The table lists the electron affinity, band gap and ionisation energy of 15 single layers that contain sulfur, all calculated with HSE06 in VASP. The crystal structures had been relaxed with PBE before these calculations.

| crystal | electron affinity (eV) | band gap (eV) | ionisation energy (eV) |
|---|---|---|---|
| SiSeS | 2.872 | 4.04 | 6.9 |
| Al2SeS | 3.765 | 2.83 | 6.6 |
| Sc4Se3S3 | 4.601 | 2.49 | 7.1 |
| Pt3Se4S2 | 4.299 | 2.14 | 6.4 |
| Hf3SeS5 | 4.853 | 1.85 | 6.7 |
| Bi2S3 | 5.204 | 1.72 | 6.9 |
| ZrHfSeS3 | 5.038 | 1.66 | 6.7 |
| Ge6Sn2Se5S3 | 3.509 | 1.53 | 5.0 |
| Sc2Ge2S5 | 4.828 | 1.50 | 6.3 |
| Hf4Se5S3 | 4.811 | 1.43 | 6.2 |
| Sn2Se3S | 5.275 | 1.42 | 6.7 |
| Zr2Hf2Se5S3 | 4.926 | 1.39 | 6.3 |
| Hf2Se3S | 4.853 | 1.39 | 6.2 |
| Hf6TeSe10S | 4.801 | 1.18 | 6.0 |
| Bi3Sb3Se8S | 4.881 | 1.14 | 6.0 |

There is a tendency for the ionisation energy to be higher in crystals whose band gap is larger. Compare Ge6Sn2Se5S3 with Zr2Hf2Se5S3: a larger band gap for Ge6Sn2Se5S3 (1.53 eV against 1.39 eV) comes with a lower ionisation energy (5.0 eV against 6.3 eV). The largest band gap belongs to SiSeS (4.04 eV), the smallest band gap to Bi3Sb3Se8S (1.14 eV).